I used VASP 6.6.1 with PBE+D3(BJ) to calculate the minimum direct gaps of 9 crystals of space group P3m1. The table collects the results. The structures used here were relaxed beforehand with PBEsol. The mean atomic mass in the table is not a calculated result. It follows from the formula.

\begin{tabular}{lrr}
\hline
crystal & minimum direct gap (eV) & mean atomic mass (u) \\
\hline
AlGa2Sb3 & 0.259 & 89 \\
Cu2IBr & 0.707 & 83 \\
AlGaInAs3 & 0.179 & 73 \\
MgZn3TeS3 & 0.410 & 56 \\
Al2SbP & 0.315 & 52 \\
CaZnCd2O4 & 0.661 & 49 \\
MgZn3S4 & 2.396 & 44 \\
MgZnO2 & 1.797 & 30 \\
SiC & 2.910 & 20 \\
\hline
\end{tabular}

The minimum direct gap ranges from 0.179 eV for AlGaInAs3 to 2.910 eV for SiC. Crystals with a larger minimum direct gap mostly have a lower mean atomic mass. I note Cu2IBr and Al2SbP as one departure from the rule. The minimum direct gap of Cu2IBr (0.707 eV) is larger than that of Al2SbP (0.315 eV), and still its mean atomic mass, 83 u, is higher than 52 u.